Outward shift of the neighbours and maximum shift of a host atom of point defects in crystals that contain silicon, calculated

The table gives outward shift of the neighbours and maximum shift of a host atom of 8 point defects in crystals that contain silicon. These are calculated values, obtained with PET-MAD-S 1.6 in UPET 0.3.1.

| crystal | crystal structure | defect | mean outward shift of neighbours (Å) | max. shift of a host atom (Å) |
|---|---|---|---|---|
| SiGe3 | R3m | Si vacancy, cell of 27 atoms | −0.31 | 0.53 |
| TaSiC2 | P6_3mc | C vacancy (next to 1 Si and 3 Ta), cell of 31 atoms | −0.12 | 0.16 |
| SiGeSn2 | P3m1 | Si-on-Ge antisite, cell of 36 atoms | −0.06 | 0.06 |
| WSiGe | Amm2 | W-on-Ge antisite (next to 2 Ge, 3 Si and 5 W), cell of 24 atoms | 0.01 | 0.05 |
| TiTaSi2 | P-6m2 | Ta-on-Ti antisite, cell of 36 atoms | 0.01 | 0.03 |
| SiGe | zinc blende | Ge-on-Si antisite, cell of 32 atoms | 0.04 | 0.04 |
| Si4Ge5Sn | Imm2 | Sn-on-Ge antisite (site 5 of 5), cell of 30 atoms | 0.13 | 0.15 |
| SiGeC | P3m1 | Si-on-C antisite (next to 1 Ge and 3 Si), cell of 24 atoms | 0.22 | 0.24 |

No clear link between the outward shift of the neighbours and the maximum shift of a host atom appears in these results. The maximum shift of a host atom of the Si vacancy in SiGe3 is the largest in the set (0.53 Å). The maximum shift of a host atom of the Ta-on-Ti antisite in TiTaSi2 is the smallest (0.03 Å).